# Computed density and volume per atom of selected crystals of space group R-3m that contain fluorine

In the table, calculated values of the density and volume per atom are given for 13 crystals of space group R-3m that contain fluorine. The calculations were performed with the unnamed code at the PBE level. The column for the mean atomic mass is given by the formula and does not depend on the calculations.

```
crystal  density (g/cm³)  mean atomic mass (u)  volume per atom (Å³)
SiF                3.231                  23.5                 12.10
CaF2               3.101                  26.0                 13.94
Mg2F3              2.341                  21.1                 14.98
Sc2F3              3.208                  29.4                 15.21
KNaF2              2.554                  25.0                 16.27
CdF                6.665                  65.7                 16.37
Ge2F3              4.014                  40.5                 16.74
CaGeF2             3.632                  37.7                 17.23
Zr2F3              4.551                  47.9                 17.47
Li3TlF2            4.038                  43.9                 18.04
Tl3F2              8.973                 130.2                 24.10
Ca2F               2.115                  33.1                 25.95
Rb2ClF             3.120                  56.3                 29.98
```

The mean atomic mass and the density are found to rise together in most cases. A departure from this tendency is seen for Ca2F and SiF. Although the mean atomic mass of Ca2F (33.1 u) is higher than that of SiF (23.5 u), its density is lower, at 2.115 g/cm³ against 3.231 g/cm³.

The lower density of Ca2F compared with SiF is obtained despite its heavier atoms. The reason is the volume per atom, which is 25.95 Å³ for Ca2F and 12.10 Å³ for SiF. Density being mean atomic mass over volume per atom, the difference in volume decides the result. For Rb2ClF relative to Ge2F3, too, the tendency is not observed. With 56.3 u against 40.5 u, the mean atomic mass of Rb2ClF is higher, whereas its density of 3.120 g/cm³ is lower than the value of 4.014 g/cm³ found for Ge2F3. Although heavier atoms are found in Rb2ClF than in Ge2F3, Rb2ClF is the less dense of the two. This is explained by the space the atoms occupy: the volume per atom is 29.98 Å³ for Rb2ClF against 16.74 Å³ for Ge2F3. As density is the mean atomic mass divided by the volume per atom, the larger volume outweighs the heavier atoms. The extremes of the density are given by Tl3F2 with 8.973 g/cm³ at the upper end and by Ca2F with 2.115 g/cm³ at the lower end.